Films that contain indium: mean nearest-neighbour distance and surface energy

For 11 films that contain indium, the table gives the mean nearest-neighbour distance and surface energy. These are calculated values, obtained with PET-MAD-S 1.6 in UPET.

| crystal | crystal structure | film | mean nearest-neighbour distance (Å) | surface energy (J/m²) |
|---|---|---|---|---|
| In5SbAs2P2(100) | I-4m2 | 6.4 Å | 2.6031 | 0.6 |
| AlIn3N4(11-20) | P3m1 | 5.1 Å | 1.9908 | 1.5 |
| InAuPdSn(11-20) | P3m1 | 6.3 Å | 2.6934 | 0.9 |
| Ga2In2As3P(010) | Cm | 8.2 Å | 2.4542 | 0.6 |
| In2BiP(11-20) | R3m | 4.4 Å | 2.6070 | 0.3 |
| InPd3(111) | Cu3Au type | 4.5 Å | 2.7683 | 1.3 |
| Al2In3As2P3(11-20) | R3m | 4.1 Å | 2.4036 | 0.6 |
| In2Ag(101) | I4/mcm | 8.9 Å | 2.8681 | 0.6 |
| Y2Sc2InN5(010) | Immm | 9.3 Å | 2.2486 | 1.1 |
| CaIn2(11-20) | P6_3/mmc | 4.9 Å | 3.0164 | 0.8 |
| In2PN(11-20) | P3m1 | 3.9 Å | 2.1495 | 0.5 |

At 3.0164 Å, CaIn2(11-20) tops the table in mean nearest-neighbour distance, while AlIn3N4(11-20) sits at the bottom with 1.9908 Å. Knowing the mean nearest-neighbour distance of a crystal here tells you little about its surface energy, because the two do not track each other in any clear way.